Each row is one of 10 crystals that contain carbon. The density and formation energy come from calculations with PET-OMat-S. The program was UPET.

| crystal | structure | density (g/cm³) | formation energy (eV/atom) |
|---|---|---|---|
| SiC3 | P6_3mc | 3.24 | 0.44 |
| Sr3Sc3In2C2 | P-4m2 | 4.35 | −0.11 |
| TaSi4C5 | P3m1 | 5.22 | −0.11 |
| La2C3 | I-43d | 6.13 | −0.27 |
| Si2PbC3 | Imm2 | 6.52 | 0.38 |
| Hf3Nb3Al6C10 | P-3m1 | 7.07 | −0.47 |
| Mn3C | Pnma | 7.99 | −0.17 |
| Ta2Nb2V2C5N | Pm | 8.84 | −0.21 |
| ZrHfCN | R3m | 9.93 | −1.45 |
| Ta2W4C3N3 | Cm | 15.21 | −0.50 |

The density ranges from 3.24 g/cm³ for SiC3 to 15.21 g/cm³ for Ta2W4C3N3. Here density and formation energy mostly move in opposite directions. A higher density usually comes with a lower formation energy. Mn3C is an exception. Its density is higher than that of La2C3 (7.99 g/cm³ against 6.13 g/cm³). Yet its formation energy is higher: −0.17 eV/atom against −0.27 eV/atom. The same happens with Ta2Nb2V2C5N and Hf3Nb3Al6C10. Of the two, Ta2Nb2V2C5N has the higher density: 8.84 g/cm³ as against 7.07 g/cm³. But the formation energy of Ta2Nb2V2C5N is higher than that of Hf3Nb3Al6C10, at −0.21 eV/atom as against −0.47 eV/atom. Split the table in two. The 3 crystals that contain nitrogen have a mean density of 11.33 g/cm³. The others have a mean of 5.79 g/cm³.

Not all of these crystals are known to be makeable. Some exist only on paper, and these calculations do not settle the matter.